Calculated transverse speed of sound, elastic constant C11 and volume per atom of crystals that contain indium

Below, 7 crystals that contain indium are compared by their transverse speed of sound, elastic constant C11 and volume per atom, each calculated with PBEsol as implemented in Quantum ESPRESSO.

\begin{tabular}{lrrr}
\hline
crystal & transverse speed of sound (km/s) & C11 (GPa) & volume per atom (Å³) \\
\hline
YSc2InN4 (P4mm) & 4.5 & 367.4 & 12.369 \\
ScInO3 (R-3) & 3.6 & 301.8 & 12.081 \\
MgAlInO4 (R3m) & 3.7 & 252.4 & 11.169 \\
Ga2InCuO4 (P-6m2) & 3.1 & 240.8 & 11.768 \\
ScInNi2 (Heusler) & 2.7 & 183.9 & 14.748 \\
InN (zinc blende) & 2.8 & 173.0 & 15.419 \\
InAs (zinc blende) & 2.1 & 78.4 & 28.239 \\
\hline
\end{tabular}

The transverse speed of sound and the elastic constant C11 tend to rise together, with a higher transverse speed of sound generally accompanied by a higher elastic constant C11. Not every crystal follows this pattern. Compare MgAlInO4 and ScInO3, whose transverse speed of sound values are 3.7 km/s and 3.6 km/s, respectively. Although the transverse speed of sound of MgAlInO4 is higher, its elastic constant C11 (252.4 GPa) is lower than that of ScInO3 (301.8 GPa). Of the crystals in the table, 3 contain scandium. Their mean elastic constant C11 is 284.4 GPa, against 186.2 GPa for the others.